### Computed density, band gap and volume per atom for a set of crystals of space group I-42d

Calculated values of the density, band gap and volume per atom are presented for 7 crystals of space group I-42d. The calculations were carried out with GPAW at the PBEsol level.

```
crystal	density (g/cm³)	band gap (eV)	volume per atom (Å³)
GaAuTe2	7.3	0.00	29.5
KGaSe2	3.9	1.73	28.4
CuAsSe2	5.1	0.16	23.9
InAgS2	5.0	0.25	23.8
ZnGeP2	4.2	1.07	19.8
CuGeP2	4.4	0.00	18.5
GeO2	3.6	3.60	16.1
```

On the whole, the data show an inverse tendency, with a smaller band gap mostly found alongside a higher density. CuAsSe2 and CuGeP2 run counter to this tendency. The density of CuAsSe2 (5.1 g/cm³) exceeds that of CuGeP2 (4.4 g/cm³), whereas the band gap of CuAsSe2 (0.16 eV) is larger than that of CuGeP2 (0.00 eV).

It is well established that PBEsol tends to underestimate band gaps relative to experiment.